The table below gives the volume per atom and basal-plane Drude plasma energy of 6 crystals that contain germanium, calculated with PBEsol in the unnamed plane-wave code.

| crystal | structure | volume per atom (Å³) | basal-plane Drude plasma energy (eV) |
|---|---|---|---|
| Ni2Ir2SiGe | P4mm | 12.60 | 3.3 |
| W2Ge3 | I4/mmm | 14.97 | 4.8 |
| LaCo2Ge2 | I4/mmm | 16.54 | 3.0 |
| VIrRuGe | P4mm | 13.56 | 5.8 |
| TiMoGe | P3m1 | 16.13 | 3.2 |
| TaVGe | P3m1 | 16.04 | 3.6 |

As a rule, the basal-plane Drude plasma energy is lower where the volume per atom is larger, though the trend is not strict. Compare W2Ge3 with Ni2Ir2SiGe: the volume per atom is 14.97 Å³ for W2Ge3 and 12.60 Å³ for Ni2Ir2SiGe, so W2Ge3 has the larger volume per atom. Its basal-plane Drude plasma energy, however, is higher, 4.8 eV against 3.3 eV.